Crystals that contain tin: longitudinal speed of sound, formation energy and Debye temperature

For 10 crystals that contain tin, longitudinal speed of sound, formation energy and Debye temperature were calculated with PET-OMAD-S using UPET 0.3.1. The results are given below. It cannot be concluded from these calculations that all of these crystals can be made. Some exist only on paper.

| crystal | longitudinal speed of sound (km/s) | formation energy (eV/atom) | elastic Debye temperature (K) |
|---|---|---|---|
| Si2Ge4SnPb (Cm) | 4.1 | 0.12 | 258.0 |
| Y3Mg2Sn (P-3m1) | 4.2 | −0.38 | 255.6 |
| Sn4TeSeS6 (R3m) | 3.7 | −0.37 | 252.8 |
| Cd2SiSnAs4 (Ama2) | 4.1 | −0.06 | 236.4 |
| SnSe (rock salt) | 3.7 | −0.45 | 213.2 |
| CdCu2SnTeSe3 (Aem2) | 3.7 | −0.29 | 202.7 |
| SiSn2Pb (R3m) | 3.3 | 0.22 | 182.9 |
| Cd3Pt3Sn2 (Pm) | 3.1 | −0.29 | 164.9 |
| In3Au2Sn (R-3m) | 2.9 | −0.22 | 130.8 |
| HfSnTe4 (I-4) | 2.1 | −0.19 | 122.2 |

The highest Debye temperature in the table belongs to Si2Ge4SnPb (258.0 K), the lowest to HfSnTe4 (122.2 K). On the whole, longitudinal speed of sound follows Debye temperature. Entries with a higher Debye temperature mostly show a higher longitudinal speed of sound. The tendency does not hold for Si2Ge4SnPb compared with Y3Mg2Sn. Although the Debye temperature of Si2Ge4SnPb is higher (258.0 K against 255.6 K), its longitudinal speed of sound, 4.1 km/s, is lower than the 4.2 km/s of Y3Mg2Sn.